## Calculated energy above the bulk, mean nearest-neighbour distance, ionisation energy and band gap for sheets that contain sulfur

Listed here are 12 sheets that contain sulfur and their energy above the bulk, mean nearest-neighbour distance, ionisation energy and band gap, each value calculated by VASP with r2SCAN+D3(BJ).

| crystal | form | energy above the bulk (J/m²) | mean nearest-neighbour distance (Å) | ionisation energy (eV) | band gap (eV) |
|---|---|---|---|---|---|
| Sb2S2O | single layer | 0.41 | 2.2748 | 5.55 | 2.228 |
| Bi2Te2S | single layer | 0.31 | 3.0159 | 5.65 | 1.224 |
| HfSn2Se5S | single layer | 0.29 | 2.6515 | 6.27 | 0.736 |
| Hf3Te2Se3S | 2 layers | 0.34 | 2.6649 | 5.10 | 0.269 |
| PtSnSe2S2 | 2 layers | 0.35 | 2.4653 | 6.13 | 1.328 |
| HfPtS4 | single layer | 0.35 | 2.4376 | 6.36 | 1.128 |
| In2S3 | 2 layers | 0.30 | 2.5724 | 7.09 | 1.269 |
| HfPt2S6 | single layer | 0.32 | 2.4159 | 6.46 | 1.794 |
| GaS | 4 layers | 0.28 | 2.3258 | 5.93 | 2.101 |
| SrBiS2F | single layer | 0.58 | 2.5477 | 5.27 | 1.127 |
| WS3 | single layer | 0.35 | 2.1948 | 5.96 | 1.292 |
| ZrS2 | 2 layers | 0.35 | 2.5643 | 6.76 | 1.461 |

On the whole, band gap runs against mean nearest-neighbour distance: the larger the mean nearest-neighbour distance, the smaller the band gap, with exceptions. One exception: the mean nearest-neighbour distance of HfPt2S6 is larger than that of WS3, 2.4159 Å against 2.1948 Å, yet its band gap, 1.794 eV, is larger than 1.292 eV. Likewise, ZrS2 has a larger mean nearest-neighbour distance than HfPtS4 (2.5643 Å vs. 2.4376 Å) but a larger band gap (1.461 eV vs. 1.128 eV). The band gap of Sb2S2O, 2.228 eV, is the largest in the table. That of Hf3Te2Se3S, 0.269 eV, is the smallest. For the 3 crystals that contain selenium, mean band gap is 0.778 eV. For all others it is 1.514 eV.